## Results for crystals of space group I-42d: elastic constant C12, density and elastic constant C11

This memo covers 7 crystals of space group I-42d. For each one the table gives elastic constant C12, density and elastic constant C11, as calculated with BEEF-vdW in VASP.

| crystal | C12 (GPa) | density (g/cm³) | C11 (GPa) |
|---|---|---|---|
| SiO2 | −35 | 2.20 | 89 |
| LiGaS2 | 28 | 2.86 | 65 |
| SnO2 | 4 | 3.68 | 32 |
| AlCuTe2 | 36 | 5.00 | 67 |
| TlAgS2 | 37 | 5.72 | 50 |
| AlAgTe2 | 31 | 5.03 | 53 |
| InAgS2 | 41 | 4.60 | 58 |

The density is highest for TlAgS2, at 5.72 g/cm³, and lowest for SiO2, at 2.20 g/cm³. Sorting by elastic constant C12 mostly sorts by density as well: crystals with a higher elastic constant C12 generally show a higher density. Compare InAgS2 with AlAgTe2: InAgS2 has the higher elastic constant C12, 41 GPa against 31 GPa, and still its density is lower, 4.60 g/cm³ against 5.03 g/cm³. Taking the 3 crystals that contain silver as one group, their mean density is 5.12 g/cm³, while the rest of the table averages 3.44 g/cm³.